In this exercise we examine 10 crystals that contain tantalum. The table reports their Poisson's ratio, longitudinal speed of sound and elastic constant C11, each calculated with PBEsol as implemented in the unnamed plane-wave code.

```
crystal            Poisson's ratio  longitudinal speed of sound (km/s)  C11 (GPa)
TiTaNb2C4 (I-4m2)             0.21                                 8.3     716.22
TaW2N3 (P-62m)                0.28                                 6.4     686.65
TaW7 (P-4m2)                  0.31                                 5.0     603.03
Ta4NbC4 (I4/m)                0.23                                 6.3     569.89
HfTaVN3 (P-6)                 0.26                                 6.5     483.37
TaCuRhRu (P4mm)               0.33                                 5.4     341.26
Ba2TiTaO6 (Fm-3m)             0.25                                 6.5     333.25
Ti3TaAl2N2 (P3m1)             0.22                                 7.3     330.33
ScHfTaO6 (P4_2nm)             0.30                                 6.7     268.70
Ti6Ta (I4/mmm)                0.40                                 4.8     134.67
```

The longitudinal speed of sound and the Poisson's ratio tend to move in opposite directions: where the longitudinal speed of sound is higher, the Poisson's ratio is mostly lower. One exception is ScHfTaO6. Its longitudinal speed of sound of 6.7 km/s exceeds the 6.3 km/s of Ta4NbC4, while its Poisson's ratio, at 0.30, is higher than that of Ta4NbC4, at 0.23. Among these crystals, Ti6Ta has the highest Poisson's ratio and TiTaNb2C4 the lowest.